Calculated values only: formation energy and mean nearest-neighbour distance of 9 crystals that contain sulfur, obtained with UPET at the PET-MAD-S 1.6 level. The column for mean atomic mass is taken from the formula of each crystal.

| crystal | structure | formation energy (eV/atom) | mean nearest-neighbour distance (Å) | mean atomic mass (u) |
|---|---|---|---|---|
| Zr2HfS6 | P-3m1 | -1.540 | 2.5597 | 61.48 |
| Na2S3 | Cmc2_1 | -0.837 | 2.4185 | 28.43 |
| W4CS | I-4m2 | 0.549 | 2.2291 | 129.91 |
| Al2CdS4 | spinel | -1.170 | 2.4445 | 42.09 |
| Zn3Cd3SeS5 | Pmm2 | -0.681 | 2.5698 | 64.39 |
| RbNaS | P4/nmm | -1.310 | 2.9973 | 46.84 |
| Zn2SeS | P-4m2 | -0.938 | 2.3757 | 60.45 |
| Ag5PS4Cl2 | Amm2 | -0.419 | 2.3454 | 64.12 |
| Mg4Se3S | Cm | -1.522 | 2.5176 | 45.77 |

Sorting by mean nearest-neighbour distance puts the crystals roughly, but not strictly, in order of falling formation energy. Zn3Cd3SeS5 and Al2CdS4 go against this: Zn3Cd3SeS5 has the larger mean nearest-neighbour distance (2.5698 Å against 2.4445 Å), yet its formation energy is higher, -0.681 eV/atom against -1.170 eV/atom. Of all entries, W4CS has the highest formation energy (0.549 eV/atom) and Zr2HfS6 the lowest (-1.540 eV/atom).